Table of mean nearest-neighbour distance and surface energy for films with (010) faces that contain silicon

The mean nearest-neighbour distance and surface energy shown for these 10 films with (010) faces that contain silicon come from PET-MAD-S 1.6 calculations run in UPET 0.3.1.

```
crystal         crystal structure   film  mean nearest-neighbour distance (Å)  surface energy (J/m²)
Sr2Si(010)                   Pnma  5.2 Å                               3.0561                    0.5
SiC(010)                       Cm  8.4 Å                               1.7094                    1.2
Si5C3(010)                     Cm  4.8 Å                               1.7979                    1.4
PtSi(010)                    Pnma  9.0 Å                               2.3819                    1.6
Ti2SiGe(010)               P2_1/m  5.4 Å                               2.4882                    1.8
PtIrSi2(010)               P2_1/m  5.3 Å                               2.3487                    2.0
W2MoSi5Ge(010)               Fmm2  6.8 Å                               2.5419                    2.4
ZrTiSi2(010)               Pmn2_1  6.8 Å                               2.4962                    2.7
HfTaSi(010)                  Pnma  3.6 Å                               2.5993                    2.7
Si2GeN4(010)               P2_1/m  7.5 Å                               1.6996                    2.7
```

The surface energy does not follow the mean nearest-neighbour distance in any clear way here.